The following table gives calculated values for 17 point defects in crystals that contain aluminium: the substitution energy and change in volume per atom, obtained with MACE-MPA-0 in MACE 0.3.16.

```
crystal      crystal structure                      defect  substitution energy (eV)  change in volume (%)
Al2O3                     R-3c  Lu-doped, cell of 40 atoms                    -0.220                  3.30
Al3GaIn2N6                  Cm  Sn-doped, cell of 36 atoms                     3.124                  2.41
TaAlNiAg                 F-43m  Au-doped, cell of 32 atoms                     0.404                  1.56
MnAlCo2                Heusler  Ir-doped, cell of 32 atoms                    -0.364                  1.46
Al4RuMo                   Cmmm  In-doped, cell of 36 atoms                     1.348                  1.15
Al3NiCuPt                  R3m  Fe-doped, cell of 24 atoms                     0.394                  0.74
AlGaB4N6                    Cm  Zn-doped, cell of 72 atoms                     2.614                  0.55
Hf3AlN                    Cmcm   C-doped, cell of 30 atoms                     1.809                  0.50
Mn4Al11                    P-1  Cr-doped, cell of 30 atoms                     0.523                  0.50
Al10WMo                   P312  Ga-doped, cell of 36 atoms                     0.233                  0.10
AlGa2In3Sb6               P3m1  Mg-doped, cell of 36 atoms                    -0.240                 -0.39
YAl2               cubic Laves  Lu-doped, cell of 24 atoms                     0.153                 -0.63
HfAl3                   I4/mmm  Ta-doped, cell of 40 atoms                     0.624                 -0.87
Al3Ga4Sb7                   Cm  As-doped, cell of 42 atoms                    -0.431                 -1.24
LaAl2BiO6                  R32  Ti-doped, cell of 40 atoms                    -2.208                 -1.24
Al4CuIr                   I422  Ni-doped, cell of 24 atoms                     0.848                 -1.35
AlIn4Sb5                    Cm  Si-doped, cell of 30 atoms                     1.022                 -1.50
```

Of the crystals in the table, Sn-doped Al3GaIn2N6 has the highest substitution energy (3.124 eV) and Ti-doped LaAl2BiO6 has the lowest substitution energy (-2.208 eV). The change in volume per atom does not rise or fall with the substitution energy in any consistent manner here. The 3 crystals that contain nitrogen have a mean substitution energy of 2.516 eV. For the others, the mean is 0.149 eV.

The defects are neutral, and their energies are for atoms exchanged with the pure elements.